**Data for crystals of space group Pmm2 that contain tin: density and density of states near the Fermi level**

Below are 17 crystals of space group Pmm2 that contain tin with their density and density of states near the Fermi level. All values are calculated, with r2SCAN in GPAW 26.7.0.

```
crystal      density (g/cm³)  DOS within 0.2 eV of the Fermi level (states/eV per atom)
Ge5Sn3                  5.49                                                      0.044
NbGeSnC                 6.28                                                      0.536
TiTaSn2O6               7.11                                                      0.253
GeSnPbC                 7.32                                                      0.236
TaGeSnC                 8.19                                                      0.485
TaSiSnC                 8.35                                                      0.531
Cu5AgSn2                9.19                                                      0.237
NiCu5Sn2                9.25                                                      0.328
Cu3Ag3Sn2               9.38                                                      0.261
Ni3Cu3Sn2               9.49                                                      0.495
NiCu2Ag3Sn2             9.52                                                      0.336
HfAg5Sn2               10.17                                                      0.376
In3Cu2Au2Sn            10.42                                                      0.309
NiCuAuSn               11.87                                                      0.407
CuAuPdSn               12.24                                                      0.347
In2AgAu4Sn             12.46                                                      0.321
AgAu2Sn                13.50                                                      0.276
```

No crystal here has a density above that of AgAu2Sn (13.50 g/cm³) or below that of Ge5Sn3 (5.49 g/cm³). I see no clear relation between the density of states near the Fermi level and the density in this table.